### Calculated volume per atom and band gap of crystals of space group Fdd2

The table lists volume per atom and band gap for 7 crystals of space group Fdd2, calculated with PBE in the unnamed plane-wave code. The formula alone fixes the mean atomic mass, so no calculation enters that column. Volumes from PBE tend to run slightly above measured values. Densities therefore come out slightly low.

```
crystal   mean atomic mass (u)  volume per atom (Å³)  band gap (eV)
Ba3P4                       77                 30.45           0.49
TaNb3Sb4                   118                 21.45           0.00
Bi2O3                       93                 18.57           2.12
RbPH2O4                     23                 14.08           5.19
Ag2O3                       53                 13.25           0.39
WMo3N4                      66                 10.10           0.00
Al2O3                       20                  8.61           4.33
```

At the top in volume per atom stands Ba3P4 with 30.45 Å³, at the bottom Al2O3 with 8.61 Å³. Sorting by volume per atom roughly sorts by mean atomic mass too: the larger the volume per atom, the higher the mean atomic mass, on the whole. Exceptions exist, among them RbPH2O4 and WMo3N4. The volume per atom of RbPH2O4 is larger (14.08 Å³ versus 10.10 Å³), while its mean atomic mass is lower (23 u versus 66 u).